**Calculated longitudinal speed of sound, maximum zone-centre phonon frequency without LO shift, Poisson's ratio and formation energy of crystals of space group C2**

Below are the longitudinal speed of sound, maximum zone-centre phonon frequency without LO shift, Poisson's ratio and formation energy of 12 crystals of space group C2, as calculated using PBEsol in the unnamed code.

| crystal | longitudinal speed of sound (km/s) | max. phonon at Γ, no LO shift (cm⁻¹) | Poisson's ratio | formation energy (eV/atom) |
|---|---|---|---|---|
| Zn2Cd2Te3Se | 3.566 | 201.44 | 0.33 | −0.44 |
| LaYSi2O7 | 6.553 | 983.12 | 0.34 | −3.27 |
| Ga2Cu2Se3S | 4.681 | 322.24 | 0.31 | −0.50 |
| Si2SnO6 | 4.070 | 1052.42 | 0.19 | −2.34 |
| AlPSe2S2 | 3.603 | 525.86 | 0.23 | −0.47 |
| Ag5Sn | 3.743 | 167.35 | 0.38 | −0.04 |
| Si5Ge6Sn | 5.780 | 401.44 | 0.22 | 0.04 |
| Ga3AsP2O12 | 4.299 | 1154.94 | 0.22 | −1.96 |
| Si5Sn7 | 4.625 | 413.51 | 0.25 | 0.12 |
| SiC3O8 | 8.256 | 1230.94 | 0.12 | −1.41 |
| AuSnAs | 3.058 | 235.07 | 0.31 | −0.08 |
| Ge2CO6 | 5.509 | 1042.71 | 0.27 | −1.44 |

Broadly, maximum zone-centre phonon frequency without LO shift and formation energy move in opposite directions: where the maximum zone-centre phonon frequency without LO shift is higher, the formation energy is usually lower. Si5Sn7 and Zn2Cd2Te3Se are an exception: the maximum zone-centre phonon frequency without LO shift of Si5Sn7 is higher (413.51 cm⁻¹ against 201.44 cm⁻¹), but its formation energy of 0.12 eV/atom is higher than that of Zn2Cd2Te3Se (−0.44 eV/atom). The comparison of SiC3O8 with LaYSi2O7 also runs counter to the pattern. The maximum zone-centre phonon frequency without LO shift is higher for SiC3O8 (1230.94 cm⁻¹ against 983.12 cm⁻¹), whereas the formation energy of SiC3O8 is higher (−1.41 eV/atom against −3.27 eV/atom). Of the crystals listed, Si5Sn7 has the highest formation energy (0.12 eV/atom) and LaYSi2O7 the lowest (−3.27 eV/atom). Splitting the table, the 5 crystals that contain oxygen give a mean formation energy of −2.08 eV/atom and the others −0.20 eV/atom.